**Point defects in crystals that contain carbon: distance to the site's neighbours and change in volume per atom**

Here are 12 point defects in crystals that contain carbon with their distance to the site's neighbours and change in volume per atom. These values come from r2SCAN calculations run in GPAW 26.7.0.

| crystal | crystal structure | defect | mean distance to neighbours (Å) | change in volume (%) |
|---|---|---|---|---|
| Si8GeC7 | Pm | 14.3% B | 2.0062 | 2.47 |
| Si4SnC5 | P3m1 | 8.33% Ga | 2.0546 | 1.10 |
| SnC | zinc blende | Al-doped, cell of 32 atoms | 2.0552 | -1.58 |
| SiC | rock salt | 6.25% Al | 2.0847 | 0.61 |
| Nb2SnC | P6_3/mmc | 25% O | 2.1580 | 0.43 |
| Zr3CN2 | P-6m2 | 16.7% Mo | 2.2125 | -2.99 |
| Hf2InC | P6_3/mmc | 25% Ta | 2.2128 | -3.52 |
| TaNbC2 | P-3m1 | 25% Sb | 2.2399 | 3.13 |
| NbMoCN | P3m1 | 25% Sb | 2.3003 | 5.07 |
| Y3InC | Pm-3m | 12.5% N | 2.4457 | -0.83 |
| Si3C | P-4m2 | 16.7% Sb | 2.4953 | 7.93 |
| Na2PdC2 | P-3m1 | Sr-doped, −1.2% biaxial strain in the (0001) plane, cell of 30 atoms | 2.6883 | -0.05 |

There is no clear trend linking distance to the site's neighbours and change in volume per atom among the entries here. Averaged over the 3 crystals that contain tin, the distance to the site's neighbours comes to 2.0893 Å, compared with 2.2984 Å for the remaining ones. Compare Hf2InC with 25% Ta and TaNbC2 with 25% Sb. Their distance to the site's neighbours is almost equal, 2.2128 Å and 2.2399 Å, while the change in volume per atom is -3.52 % for Hf2InC with 25% Ta and 3.13 % for TaNbC2 with 25% Sb. Of all the entries, Si8GeC7 with 14.3% B has the smallest distance to the site's neighbours (2.0062 Å), while Sr-doped Na2PdC2 has the largest (2.6883 Å).